We calculated the formation energy and volume per atom for 8 crystals of space group P-6m2 with PBE in VASP. The results are given in the table. We obtained the mean atomic mass from the formula of each crystal, not from the calculations.

| crystal | mean atomic mass (u) | formation energy (eV/atom) | volume per atom (Å³) |
|---|---|---|---|
| NaYMn2O6 | 31.8 | −1.98 | 11.35 |
| Cs4SnPCl3 | 87.5 | −1.22 | 48.38 |
| ScCo3Rh3P4 | 59.5 | −0.79 | 12.84 |
| ZrTiC2 | 40.8 | −0.75 | 11.50 |
| Al6NiRu | 40.2 | −0.42 | 15.05 |
| Zr6GaSn | 92.0 | −0.33 | 21.64 |
| Ni3CuSn2 | 79.5 | −0.07 | 14.48 |
| AgSi3 | 48.0 | 0.47 | 15.73 |

- Of all entries, Cs4SnPCl3 had the largest volume per atom (48.38 Å³) and NaYMn2O6 the smallest volume per atom (11.35 Å³).
- The table showed a tendency for the volume per atom to be larger in crystals whose mean atomic mass was higher.
- This did not hold for ScCo3Rh3P4 and Al6NiRu. Although the mean atomic mass was higher for ScCo3Rh3P4 (59.5 u) than for Al6NiRu (40.2 u), the volume per atom of ScCo3Rh3P4 (12.84 Å³) was smaller than that of Al6NiRu (15.05 Å³).
- The 3 crystals that contain tin had a mean volume per atom of 28.17 Å³, against 13.29 Å³ for the rest.

Volumes calculated with PBE are usually slightly larger than measured, and the densities are correspondingly slightly too low.